Calculations with PBEsol in the unnamed plane-wave code give the change in volume per atom, density of states near the Fermi level and distance to the site's neighbours of the 14 point defects in crystals that contain copper shown in the table.

```
crystal     crystal structure                      defect  change in volume (%)  DOS within 0.4 eV of the Fermi level (states/eV per atom)  mean distance to neighbours (Å)
Al3Cu3Ag                  R3m                    8.33% Sn                  2.44                                                      0.307                           2.8646
CoCuSi2                Pmc2_1  Pd-doped, cell of 32 atoms                  1.83                                                      0.315                           2.4306
Al3NiCuPt                 R3m  Sn-doped, cell of 24 atoms                  1.77                                                      0.494                           2.7538
Co3Ni4Cu3                P3m1                    8.33% Pd                  1.50                                                      0.952                           2.5112
Al8NiCuMo2             P4/mmm  Sn-doped, cell of 24 atoms                  1.45                                                      0.201                           2.8794
MnCuO2                   C2/m  Cd-doped, cell of 36 atoms                  1.39                                                      0.290                           2.2149
Cr4InCuSe8              F-43m  Bi-doped, cell of 28 atoms                  1.10                                                      0.243                           2.6806
LaCuO3                   R-3c   F-doped, cell of 40 atoms                  0.97                                                      0.268                           2.0489
Ta4Co6CuRh                 Cm                    16.7% Fe                  0.46                                                      1.239                           2.5783
ZnCu                     R-3m  Ga-doped, cell of 32 atoms                  0.36                                                      0.264                           2.6084
CuAuSn8                  C222                    4.17% Sb                 -0.08                                                      0.405                           2.9379
Co2CuBiO4                C2/m  Mn-doped, cell of 32 atoms                 -0.14                                                      0.349                           2.0103
Cu3Ag3Sn2                  Pm                    12.5% In                 -0.36                                                      0.253                           2.8704
Cu2Sb                  P4/nmm  Ge-doped, cell of 24 atoms                 -1.80                                                      0.295                           2.6442
```

Plotting the density of states near the Fermi level against the distance to the site's neighbours for these entries gives no recognizable trend. The distance to the site's neighbours ranges from 2.0103 Å for Mn-doped Co2CuBiO4 to 2.9379 Å for CuAuSn8 with 4.17% Sb.